Computed minimum direct gaps for crystals of space group Cm

For 19 crystals of space group Cm, the minimum direct gaps given in the table were obtained from r2SCAN calculations performed with VASP 6.6.1. Structural relaxation preceded these calculations and was done with PBEsol. The mean atomic mass given in the table follows from the composition alone and does not depend on the calculations.

\begin{tabular}{lrr}
\hline
crystal & mean atomic mass (u) & minimum direct gap (eV) \\
\hline
HfTiW2N4O4 & 59.5 & 1.56 \\
HfTi3O8 & 37.5 & 3.41 \\
LiInMoO4 & 40.2 & 2.61 \\
ScAlO3 & 24.0 & 4.89 \\
CaMg2CdS4 & 41.2 & 3.19 \\
MgZnGe2O6 & 33.1 & 2.43 \\
Bi4Te3S3 & 131.5 & 0.67 \\
Al2InAs3 & 65.6 & 1.66 \\
Al2GaInO6 & 33.5 & 3.52 \\
Y2Al3BN6 & 29.5 & 2.68 \\
ScAl2InN4 & 33.7 & 2.90 \\
Si3SnC4 & 31.4 & 2.69 \\
Al3In2Sb2As3 & 77.9 & 1.10 \\
Mg2ZnHg2Te5 & 115.3 & 1.16 \\
Ge2Bi2Te4Se & 128.1 & 0.47 \\
HfTiN2O & 54.1 & 2.07 \\
Al5In3Bi2Sb4P2 & 90.4 & 0.25 \\
GaInO3 & 46.5 & 2.14 \\
Si3Ge & 39.2 & 0.91 \\
\hline
\end{tabular}

Across the table, the minimum direct gap generally runs opposite to the mean atomic mass: where the mean atomic mass is higher, the minimum direct gap is usually smaller. Not all pairs follow the trend. For CaMg2CdS4, the mean atomic mass is higher than for MgZnGe2O6 (41.2 u against 33.1 u), while the minimum direct gap of CaMg2CdS4 (3.19 eV) is larger than that of MgZnGe2O6 (2.43 eV). The 3 crystals that contain bismuth have a mean minimum direct gap of 0.46 eV, while the remaining ones average 2.43 eV.